**A table of band gap and mean nearest-neighbour distance for crystals of space group F-43m that contain chlorine**

For 8 crystals of space group F-43m that contain chlorine I computed the band gap and mean nearest-neighbour distance with PBEsol in VASP. The table gives the results. The mean atomic mass is taken from the formula and is not an output of the calculations.

```
crystal      band gap (eV)  mean atomic mass (u)  mean nearest-neighbour distance (Å)
CsRbInAgCl6            0.8                    65                                 2.76
CsRbTl2Cl6             0.7                    84                                 2.89
CsRbZrCl6              3.6                    58                                 2.72
RbKInCuCl6             0.0                    52                                 2.67
CsRbPbCl6              1.2                    71                                 2.78
CsRbLiInCl6            2.9                    55                                 2.74
Li4ZnCdCl8             3.9                    35                                 2.41
Cs8BrN2Cl              0.0                   101                                 2.89
```

Broadly, the mean nearest-neighbour distance rises with the mean atomic mass across the table, though not in every case. One exception is CsRbZrCl6: its mean atomic mass is higher than that of CsRbLiInCl6 (58 u against 55 u), yet its mean nearest-neighbour distance is smaller (2.72 Å against 2.74 Å).

Measured band gaps are usually larger than those calculated with PBEsol.